The following table gives lattice parameter c, maximum zone-centre phonon frequency without LO shift and lattice parameter b for 10 crystals of space group P2/m that contain sulfur. These are calculated values, obtained with CP2K at the rev-vdW-DF2 level.

| crystal | c (Å) | max. phonon at Γ, no LO shift (cm⁻¹) | b (Å) |
|---|---|---|---|
| SiSnSe2S2 | 6.27 | 413 | 3.644 |
| HfNbS4 | 6.05 | 350 | 3.474 |
| PtMoS4 | 6.22 | 350 | 3.412 |
| HfPtS4 | 5.88 | 342 | 3.598 |
| PtSnS4 | 6.33 | 329 | 3.668 |
| ZrSnS4 | 6.51 | 320 | 3.690 |
| HfPtSe2S2 | 6.01 | 319 | 3.676 |
| GeSnSe2S2 | 6.42 | 307 | 3.709 |
| ZrSnSe2S2 | 6.60 | 297 | 3.763 |
| HfSnSe2S2 | 6.54 | 292 | 3.761 |

Broadly, lattice parameter b and maximum zone-centre phonon frequency without LO shift move in opposite directions: where the lattice parameter b is larger, the maximum zone-centre phonon frequency without LO shift is usually lower. This does not hold for every pair. SiSnSe2S2 has the larger lattice parameter b (3.644 Å against 3.474 Å for HfNbS4), yet its maximum zone-centre phonon frequency without LO shift is higher: 413 cm⁻¹ against 350 cm⁻¹. The maximum zone-centre phonon frequency without LO shift ranges from 292 cm⁻¹ for HfSnSe2S2 to 413 cm⁻¹ for SiSnSe2S2.